Here we look at 8 films that contain bismuth. Their electron affinity and minimum direct gap were calculated in VASP 6.6.1 with PBEsol, and the table below shows the results. The structures entering these calculations come from an earlier relaxation with PBE.

| crystal | crystal structure | film | electron affinity (eV) | minimum direct gap (eV) |
|---|---|---|---|---|
| Li3YBi2(10-10) | P-3m1 | 8.1 Å | 3.378 | 0.30 |
| Bi2TeO2(101) | I4/mmm | 11.5 Å | 3.480 | 0.67 |
| Ge2BiSbTe5(010) | Cm | 12.3 Å | 4.078 | 0.68 |
| Li3Bi(0001) | P6_3/mmc | 8.5 Å | 2.177 | 0.93 |
| Li2NbBiO6(11-20) | R-3 | 5.3 Å | 5.755 | 1.06 |
| NaBiO2(001) | C2/c | 4.8 Å | 2.494 | 2.33 |
| BiVO4(110) | I4_1/amd | 10.5 Å | 5.214 | 2.52 |
| YBiO3(11-20) | P3m1 | 7.5 Å | 1.786 | 2.78 |

For this set of crystals, the electron affinity neither rises nor falls in any recognisable way with the minimum direct gap. A mean minimum direct gap of 1.87 eV is found for the 5 crystals that contain oxygen, against 0.64 eV for all the others.